## Table of bulk modulus, formation energy and Young's modulus for crystals of space group Pmma

This section records the bulk modulus, formation energy and Young's modulus calculated for 15 crystals of space group Pmma. All values came from PET-OMAD-S calculations carried out in UPET 0.3.1.

```
crystal    bulk modulus (GPa)  formation energy (eV/atom)  Young's modulus (GPa)
ZrTiTa2W2               185.9                        0.17                    170
TaMoN2                  327.0                       -0.86                    428
Ti6AlInC2               147.4                       -0.64                    215
CaZrIr4                 204.4                       -0.55                    220
VPt                     247.7                       -0.58                    310
AgHgTeI                  19.4                       -0.21                     18
IrMo                    306.3                       -0.33                    408
NbPt                    225.4                       -0.65                    261
Nb3W                    175.6                       -0.01                    114
ZrHfTa2W2               173.8                       -0.05                    130
ZrHfV2W2                176.2                       -0.09                    121
SiSn                     58.3                        0.14                     66
Ti2TaVMo2               171.2                        0.11                    141
TaPt                    253.0                       -0.66                    286
HfTiGe2                 121.9                       -0.53                    124
```

- No crystal in the table exceeded TaMoN2 in Young's modulus (428 GPa), and none fell below AgHgTeI (18 GPa).
- A higher bulk modulus was usually found in the crystals whose Young's modulus was higher.
- Compared with ZrHfV2W2, Ti6AlInC2 had a higher Young's modulus, 215 GPa against 121 GPa, and yet a lower bulk modulus, 147.4 GPa against 176.2 GPa, contrary to the tendency.